Using PBEsol in Quantum ESPRESSO 7.5, the formation energy, mean nearest-neighbour distance and net spin moment per atom were calculated for 11 crystals that contain ruthenium, and the results are tabulated below.

| crystal | structure | formation energy (eV/atom) | mean nearest-neighbour distance (Å) | net moment per atom (μB) |
|---|---|---|---|---|
| TiRuWMoO8 | Pm | -2.0599 | 1.928 | 0.0 |
| Sr2RuSnO6 | P4/mbm | -2.0882 | 2.115 | 0.1 |
| Co3Au3Ru2 | P4mm | 0.3260 | 2.560 | 1.0 |
| CoRu2 | Fmmm | 0.4892 | 2.515 | 0.9 |
| TiCoNiRu | F-43m | -0.1560 | 2.529 | 0.7 |
| Na4IrRuO6 | C2 | -1.3062 | 2.104 | 0.2 |
| Sr2RuBiO6 | Fm-3m | -1.7919 | 2.169 | 0.3 |
| Co2NiRu3 | P-3m1 | 0.2947 | 2.409 | 0.5 |
| ScTaFeRu | P4mm | -0.4063 | 2.648 | 0.0 |
| KLaRu2O6 | P4/mmm | -1.8028 | 2.090 | 0.1 |
| La2AlRuO6 | Fm-3m | -2.7430 | 2.044 | 0.1 |

The highest formation energy belongs to CoRu2 and the lowest formation energy to La2AlRuO6. Where the formation energy is higher, the mean nearest-neighbour distance is mostly larger too. CoRu2 and ScTaFeRu run against this: CoRu2 has the higher formation energy (0.4892 eV/atom against -0.4063 eV/atom), yet its mean nearest-neighbour distance is smaller, 2.515 Å against 2.648 Å. Splitting the table, the 6 crystals that contain oxygen give a mean formation energy of -1.9653 eV/atom, and the rest give 0.1095 eV/atom.